We ran SevenNet-l3i5 calculations in SevenNet 0.13.0 for 14 crystals that contain tin. The table shows the resulting mean nearest-neighbour distance, formation energy and density. The mean atomic mass is not a calculated result. It follows from the formula.

| crystal | structure | mean nearest-neighbour distance (Å) | formation energy (eV/atom) | mean atomic mass (u) | density (g/cm³) |
|---|---|---|---|---|---|
| CdAuSn2 | P-6m2 | 2.88 | -0.07 | 136.7 | 8.85 |
| NiAu2PdSn4 | P-3m1 | 2.70 | -0.30 | 129.2 | 10.12 |
| Ge2SnPb | R3m | 2.69 | 0.11 | 117.8 | 6.27 |
| Sn8Te3Se3S2 | Pmm2 | 2.88 | -0.35 | 102.1 | 5.77 |
| GeSn | F222 | 2.83 | 0.16 | 95.7 | 6.62 |
| Sn4SeS7 | R3m | 2.61 | -0.37 | 64.9 | 4.32 |
| BaSrHfSnO6 | P4/n | 2.21 | -2.80 | 61.8 | 7.17 |
| Sc2SnPbO6 | Pmm2 | 2.08 | -2.00 | 51.2 | 5.30 |
| NbGaSn2O6 | P4/mmm | 2.13 | -1.71 | 49.6 | 6.36 |
| Sr2RuSnO6 | I4/m | 2.14 | -1.95 | 49.1 | 6.16 |
| MgSnO2 | P4_2mc | 2.07 | -1.77 | 43.8 | 3.89 |
| SiGe2SnO8 | P2 | 1.86 | -1.76 | 35.0 | 5.95 |
| Al4CuSnO8 | C2/m | 1.89 | -2.16 | 29.9 | 4.70 |
| Si2SnCO8 | P3m1 | 1.54 | -1.84 | 26.2 | 2.45 |

On the whole, the density is higher in crystals whose mean atomic mass is higher. Sn8Te3Se3S2 breaks the pattern when set beside NbGaSn2O6. Its mean atomic mass is higher (102.1 u against 49.6 u). Its density, however, is lower (5.77 g/cm³ against 6.36 g/cm³).

Why is Sn8Te3Se3S2 less dense than NbGaSn2O6 when its atoms are heavier? Its atoms take up more room. The volume per atom is 29.376 Å³ for Sn8Te3Se3S2 and 12.943 Å³ for NbGaSn2O6. Since density is mass over volume per atom, that is the full explanation. Of all entries, NiAu2PdSn4 has the highest density, 10.12 g/cm³. Si2SnCO8 has the lowest one, 2.45 g/cm³.